The table below lists the maximum atomic spin moment and maximum gap near the Fermi level of 9 point defects in crystals that contain boron, calculated at the LDA level with VASP. The geometries used here are those obtained from an earlier relaxation with r2SCAN.

| crystal | crystal structure | defect | max. spin moment of an atom (μB) | max. gap near the Fermi level (eV) |
|---|---|---|---|---|
| Al3BN4 | Cmc2_1 | Zn-doped, cell of 48 atoms | 0.11 | 3.55 |
| BAs | zinc blende | As interstitial, cell of 33 atoms | 0.22 | 0.22 |
| Al2B3N5 | R3m | Pb-doped, cell of 40 atoms | 0.24 | 1.38 |
| LuScB2O6 | R-3 | Lu vacancy, cell of 39 atoms | 0.26 | 4.06 |
| Mg3BN3 | P4/mmm | Mg vacancy (5-fold site), cell of 55 atoms | 0.27 | 0.77 |
| NaMgBO3 | C2/c | Pb-doped, cell of 36 atoms | 0.29 | 2.29 |
| CuBC4N4 | P-43m | Se-doped, cell of 40 atoms | 0.32 | 1.80 |
| BPO4 | I-4 | B-on-P antisite, cell of 30 atoms | 0.38 | 6.35 |
| InBO3 | R-3c | B vacancy, cell of 39 atoms | 0.73 | 1.76 |

At the top of the range for maximum gap near the Fermi level is the B-on-P antisite in BPO4, with 6.35 eV. At the bottom is the As interstitial in BAs, with 0.22 eV. For this set of crystals, knowing the maximum gap near the Fermi level gives little guide to the maximum atomic spin moment. For the 4 entries that contain oxygen, the mean maximum gap near the Fermi level is 3.61 eV. The remaining entries have a mean of 1.54 eV.